# Computed values of volume per atom and density in crystals of space group P-3m1

UPET 0.3.1 was used with PET-OMAD-S to calculate volume per atom and density. The calculations cover 10 crystals of space group P-3m1. The table below gives the results. Unlike the other values, the mean atomic mass requires no calculation. The formula determines it.

| crystal | volume per atom (Å³) | mean atomic mass (u) | density (g/cm³) |
|---|---|---|---|
| Ti2TaC3 | 10.236 | 52 | 8.456 |
| Zr2HfN3 | 11.644 | 67 | 9.577 |
| Sr3Hf2SnO9 | 13.609 | 59 | 7.179 |
| ZnAl2 | 15.570 | 40 | 4.243 |
| Sc3C2I | 16.404 | 48 | 4.822 |
| Y3C2I | 20.067 | 70 | 5.760 |
| ScNbTe2 | 22.280 | 98 | 7.324 |
| La3C2I | 24.325 | 95 | 6.458 |
| GeSn2 | 30.640 | 103 | 5.601 |
| Cs2BrCl | 43.561 | 95 | 3.632 |

Sorting by mean atomic mass gives a rough picture of the volume per atom. Crystals with a higher mean atomic mass mostly also have a larger volume per atom. The tendency does not hold for every pair. For Zr2HfN3, the mean atomic mass is higher than for Sc3C2I (67 u and 48 u), but the volume per atom is smaller (11.644 Å³ and 16.404 Å³).